Below are 12 crystals that contain antimony. Their density and mean nearest-neighbour distance come from calculations with PBE, run in GPAW 26.7.0. Keep in mind that the mean atomic mass is fixed by the formula. It is not an outcome of the calculations.

| crystal | density (g/cm³) | mean nearest-neighbour distance (Å) | mean atomic mass (u) |
|---|---|---|---|
| Li3Sb (P6_3/mmc) | 3.0 | 2.7067 | 35.65 |
| GaSbAs2 (R3m) | 4.7 | 2.5732 | 85.33 |
| Ga4SbAs3 (Pmm2) | 5.1 | 2.5217 | 78.18 |
| Ba2SbI (P4/mmm) | 4.8 | 3.5022 | 130.83 |
| PtSb2 (P-3m1) | 9.9 | 2.7037 | 146.20 |
| KSbP2 (Fd-3m) | 2.0 | 3.0520 | 55.70 |
| Y4Sb2Te3 (P-43m) | 4.4 | 3.0283 | 109.10 |
| Sn2SbBr (R-3m) | 5.7 | 3.1272 | 109.77 |
| Sn2SbAs (P4/mmm) | 6.7 | 3.0004 | 108.53 |
| AuPdSiSb (P3m1) | 9.4 | 2.6417 | 113.31 |
| BaSbCl (Cc) | 4.2 | 2.9920 | 98.18 |
| Na6BiSbO8 (P2) | 4.7 | 2.1599 | 37.29 |

Of all the crystals here, PtSb2 has the highest density, with 9.9 g/cm³. The lowest density is found for KSbP2, with 2.0 g/cm³. For most crystals here, the density and the mean atomic mass change in the same direction. A higher density usually comes with a higher mean atomic mass. The tendency does not hold everywhere. Take Ga4SbAs3 and Y4Sb2Te3. The density of Ga4SbAs3 is 5.1 g/cm³ and that of Y4Sb2Te3 is 4.4 g/cm³, so Ga4SbAs3 has the higher density. Even so, the mean atomic mass of Ga4SbAs3 is lower than that of Y4Sb2Te3, 78.18 u compared with 109.10 u. Why is Y4Sb2Te3 less dense than Ga4SbAs3 when its atoms are heavier? Its atoms take up more room, with 40.8 Å³ against 25.4 Å³. Density equals mean atomic mass divided by volume per atom, and here the volume wins. Sn2SbAs and Ba2SbI also go against the tendency. With 6.7 g/cm³, the density of Sn2SbAs is higher than the 4.8 g/cm³ of Ba2SbI. Its mean atomic mass, however, is lower, at 108.53 u compared with 130.83 u. Although Ba2SbI has the heavier atoms, it is the less dense crystal. This follows from the volume per atom, which is 44.9 Å³ for Ba2SbI but only 27.1 Å³ for Sn2SbAs. Dividing mass by volume, the extra room gives Ba2SbI the lower density.